For 9 crystals that contain oxygen, the minimum direct gaps listed here were calculated with GLLB-SC, using GPAW 26.7.0. The crystal structures had been relaxed with PBE+D3(BJ) before these calculations. Mean atomic masses are taken from the formula rather than from the calculations.

```
crystal,structure,minimum direct gap (eV),mean atomic mass (u)
VAsO5,P-1,2.92,29.41
ZrP2H2O6,P-3m1,7.72,22.83
Hg3B2O6,R-3c,4.17,65.40
SiO2,I4/mcm,8.82,20.03
LiHO,P4/nmm,8.31,7.98
AlIO,Pmmn,3.70,56.63
YBiTeO2,I4mm,2.62,91.50
Ta2BiPS4O4,Cm,3.66,66.17
ZrPbBr2O2,P4mm,4.45,81.70
```

At the top of the range in minimum direct gap stands SiO2 with 8.82 eV, while YBiTeO2, with 2.62 eV, sits at the bottom. In general, a larger minimum direct gap goes with a lower mean atomic mass, though not in every case. For ZrPbBr2O2, the minimum direct gap of 4.45 eV exceeds the 2.92 eV of VAsO5, yet its mean atomic mass is higher, 81.70 u against 29.41 u, contrary to the trend.